## Calculated band gaps for crystals of three elements

The table lists band gaps for 8 crystals of three elements, calculated with PBEsol in ABINIT 10.8.3. All geometries come from a prior relaxation with PBE. Unlike the other columns, mean atomic mass follows directly from the formula.

```json
[
  {"crystal": "ScAl3N4", "structure": "P3m1", "band gap (eV)": 2.960, "mean atomic mass (u)": 23},
  {"crystal": "SrMgF4", "structure": "P4/mmm", "band gap (eV)": 5.531, "mean atomic mass (u)": 31},
  {"crystal": "KNbO3", "structure": "Amm2", "band gap (eV)": 2.175, "mean atomic mass (u)": 36},
  {"crystal": "InB2P3", "structure": "P3m1", "band gap (eV)": 0.000, "mean atomic mass (u)": 38},
  {"crystal": "ScBiO3", "structure": "P4mm", "band gap (eV)": 1.279, "mean atomic mass (u)": 60},
  {"crystal": "Ta5Al2C3", "structure": "R-3m", "band gap (eV)": 0.000, "mean atomic mass (u)": 99},
  {"crystal": "Hf3MoN2", "structure": "Amm2", "band gap (eV)": 0.000, "mean atomic mass (u)": 110},
  {"crystal": "Pb2SeS", "structure": "R-3m", "band gap (eV)": 0.360, "mean atomic mass (u)": 131}
]
```

Where the band gap is larger, the mean atomic mass is usually lower. Counterexample: Pb2SeS, band gap 0.360 eV, mean atomic mass 131 u, against InB2P3, band gap 0.000 eV, mean atomic mass 38 u. The band gap is larger for Pb2SeS, the mean atomic mass higher.